We calculate the density, mean nearest-neighbour distance and band gap of 9 crystals of space group P3m1 with LAK, using VASP, and collect the results in the table below.

| crystal | density (g/cm³) | mean nearest-neighbour distance (Å) | band gap (eV) |
|---|---|---|---|
| InBSbP | 5.1 | 2.23 | 0.7 |
| TiMoSiC3 | 4.6 | 1.96 | 0.0 |
| Si3GeC4 | 3.9 | 1.90 | 2.8 |
| TaNb2CN2 | 9.9 | 2.24 | 0.0 |
| Si5Ge7 | 4.0 | 2.43 | 0.7 |
| Si2Ge | 3.3 | 2.39 | 1.1 |
| Al2GaAs3 | 4.1 | 2.48 | 1.8 |
| In3As2P | 5.0 | 2.64 | 0.5 |
| AlWCO | 8.4 | 1.91 | 0.0 |

The table shows a tendency for band gap to fall where density rises. Compare InBSbP with TiMoSiC3: InBSbP has the higher density, 5.1 g/cm³ against 4.6 g/cm³, while its band gap of 0.7 eV is larger than the 0.0 eV of TiMoSiC3. A mean band gap of 1.5 eV holds for the 3 crystals that contain germanium, against 0.5 eV for the remaining ones. Calculations of this kind do not show whether all of these crystals can be made, and some of them exist only on paper.